## Table of volume per atom, bulk modulus and density for crystals that contain beryllium

For each of 8 crystals that contain beryllium, the table gives volume per atom, bulk modulus and density. Values are results of r2SCAN+rVV10 calculations carried out with the unnamed code.

| crystal | structure | volume per atom (Å³) | bulk modulus (GPa) | density (g/cm³) |
|---|---|---|---|---|
| ZnBe3TeSe2S | Cm | 18.918 | 74.8 | 4.50 |
| Be3CdO4 | I-42m | 8.666 | 185.1 | 4.87 |
| CaBe3O4 | I-42m | 8.604 | 160.3 | 3.16 |
| Be3CoO4 | I-42m | 7.897 | 204.5 | 3.94 |
| Be3HgO4 | I-42m | 8.912 | 183.2 | 6.79 |
| MgBe3O4 | I-42m | 7.889 | 195.0 | 3.03 |
| ZnBe3Te2SeS | Cm | 20.225 | 69.3 | 4.71 |
| ZnBe3O4 | I-42m | 7.877 | 204.9 | 4.12 |

The volume per atom and the bulk modulus broadly move in opposite directions: a larger volume per atom usually comes with a lower bulk modulus. Be3CdO4 and CaBe3O4 do not follow this tendency. Be3CdO4 has the larger volume per atom (8.666 Å³ against 8.604 Å³), but its bulk modulus (185.1 GPa) is higher than that of CaBe3O4 (160.3 GPa). Splitting the table by whether the crystals contain zinc gives mean bulk moduli of 116.3 GPa for those 3 crystals and 185.6 GPa for the others. ZnBe3O4 has the highest bulk modulus in this set (204.9 GPa). The lowest value is that of ZnBe3Te2SeS (69.3 GPa).